This table contains 10 crystals of three elements. Their net spin moments per atom were not taken from experiment but calculated with TPSS in VASP 6.6.1. The geometries are those obtained from an earlier relaxation with PBEsol. Unlike the other columns, the mean atomic mass is determined by the composition alone and does not come from the calculations.

| crystal | mean atomic mass (u) | net moment per atom (μB) |
|---|---|---|
| Mn3NiN (P-4m2) | 48 | 0.0 |
| KMnF3 (cubic perovskite) | 30 | 0.0 |
| RbMnF3 (cubic perovskite) | 39 | 0.0 |
| NaMnF3 (cubic perovskite) | 27 | 0.0 |
| CoMoB (P-62m) | 55 | 0.1 |
| BaNiF4 (Cmc2_1) | 45 | 0.3 |
| YCo4B (P6/mmm) | 56 | 0.6 |
| PrClO (P4/nmm) | 64 | 0.7 |
| ZrFe6Ge6 (P6/mmm) | 66 | 0.8 |
| FeNi6Pt (Fm-3m) | 75 | 0.9 |

The average net spin moment per atom differs between the 4 crystals that contain manganese (0.0 μB) and the rest of the table (0.6 μB). The mean atomic mass and the net spin moment per atom largely increase together: the larger the net spin moment per atom, the higher the mean atomic mass in most cases. Against this tendency, the mean atomic mass of BaNiF4 (45 u) is lower than that of Mn3NiN (48 u), even though the net spin moment per atom of BaNiF4 (0.3 μB) is larger than that of Mn3NiN (0.0 μB).